We compute the band gaps of 7 crystals of four elements with PBEsol, using GPAW 26.7.0 with local orbitals, and collect the results in the table below. The mean atomic mass does not come from the calculations but follows directly from the formula.

```
crystal,structure,band gap (eV),mean atomic mass (u)
AlGaIn2As4,Pmm2,0.23,78.3
CaMgC2O6,R-3,5.01,18.4
SrCdAsCl,Pmm2,0.00,77.6
ZnHgSeS,P3m1,0.21,94.3
InCuAuSb,P3m1,0.00,124.3
Al3GaSbAs3,Pmm2,0.82,62.1
Tl2Ge2Br3Cl3,P-4m2,0.23,90.0
```

A higher mean atomic mass mostly goes with a smaller band gap in this set. Tl2Ge2Br3Cl3 and SrCdAsCl illustrate a departure: the mean atomic mass is 90.0 u for Tl2Ge2Br3Cl3 and 77.6 u for SrCdAsCl, but the band gap of Tl2Ge2Br3Cl3 (0.23 eV) is larger than that of SrCdAsCl (0.00 eV).